Table: elastic constant C33, band gap and elastic constant C13 for crystals of space group P3_221

Here we have 6 crystals of space group P3_221. For each one the table gives the elastic constant C33, band gap and elastic constant C13. These are calculated values, from PBE+D3(BJ) runs in VASP.

| crystal | C33 (GPa) | band gap (eV) | C13 (GPa) |
|---|---|---|---|
| S | 123.7 | 1.839 | 11.07 |
| SiO2 | 104.6 | 5.824 | 13.56 |
| Te | 87.1 | 0.000 | 33.33 |
| CdSe | 69.5 | 0.483 | 14.80 |
| HgTe | 52.2 | 0.402 | 23.54 |
| SnO2 | 42.5 | 1.646 | 9.67 |

Start with the extremes. SiO2 has the largest band gap in the table, at 5.824 eV. Te has the smallest, at 0.000 eV. The elastic constant C13 and the band gap tend to move in opposite directions in this table. A crystal with a higher elastic constant C13 will most often have a smaller band gap. A few may break the pattern. Not every pair follows the trend. For SiO2 the elastic constant C13 is 13.56 GPa and the band gap is 5.824 eV. For SnO2 they are 9.67 GPa and 1.646 eV. So SiO2 has the higher elastic constant C13, but its band gap is larger.